The table below lists the static permittivity, formation energy and electronic permittivity of 9 crystals of three elements, all calculated with PBEsol in the unnamed code.

| crystal | static relative permittivity | formation energy (eV/atom) | electronic relative permittivity |
|---|---|---|---|
| ThTi2O6 (C2/m) | 30.9 | -3.406 | 5.54 |
| Al3InN4 (C2/m) | 30.7 | -0.837 | 6.13 |
| CaPb3F8 (Pm-3m) | 20.5 | -2.732 | 3.17 |
| ScAuO2 (P6_3/mmc) | 15.1 | -2.263 | 7.70 |
| CaPbO3 (R-3) | 13.2 | -1.844 | 4.93 |
| Ga2BP3 (Cmc2_1) | 12.3 | -0.334 | 10.98 |
| Si2SnC3 (Cmc2_1) | 12.2 | 0.085 | 8.24 |
| AlGa5N6 (R3) | 10.1 | -0.733 | 5.63 |
| GaAlN2 (P3m1) | 9.5 | -1.023 | 5.18 |

No crystal in the table has a formation energy above that of Si2SnC3 (0.085 eV/atom) or below that of ThTi2O6 (-3.406 eV/atom). If you sort by formation energy, you will see the electronic permittivity climb along with it for most of the crystals, though not for every one. An exception to watch for is CaPbO3. Its formation energy of -1.844 eV/atom is above the -3.406 eV/atom of ThTi2O6, and still its electronic permittivity (4.93) is lower than that of ThTi2O6 (5.54). The 3 crystals that contain oxygen have a mean formation energy of -2.504 eV/atom. The others average -0.929 eV/atom.